The shear modulus and density shown in the table for 12 crystals of space group P-62m are not measured but computed, using r2SCAN as implemented in the unnamed code.

| crystal | shear modulus (GPa) | density (g/cm³) |
|---|---|---|
| TaMo2N3 | 187 | 11.1 |
| TaW2N3 | 197 | 15.8 |
| ThK2F6 | 22 | 4.9 |
| TaN | 198 | 14.2 |
| ThCs2F6 | 18 | 5.8 |
| ThRb2F6 | 20 | 5.5 |
| TaC | 68 | 13.2 |
| Zr12MnNiTe4 | 63 | 7.5 |
| Zr6TeSe5 | 68 | 7.2 |
| ThNa2F6 | 25 | 5.6 |
| Fe6Ge2C | 76 | 8.2 |
| Ta2WN3 | 149 | 14.5 |

A general trend links the two properties, in that a higher density usually comes with a higher shear modulus. Compare ThCs2F6 with ThK2F6: ThCs2F6 has the higher density, 5.8 g/cm³ against 4.9 g/cm³, while its shear modulus of 18 GPa is lower than the 22 GPa of ThK2F6.

Averaged over the 4 crystals that contain nitrogen, the shear modulus comes to 183 GPa. The remaining crystals give a mean of 45 GPa. The shear modulus ranges from 18 GPa for ThCs2F6 up to 198 GPa for TaN, so these two crystals mark the lowest and the highest shear modulus in the table.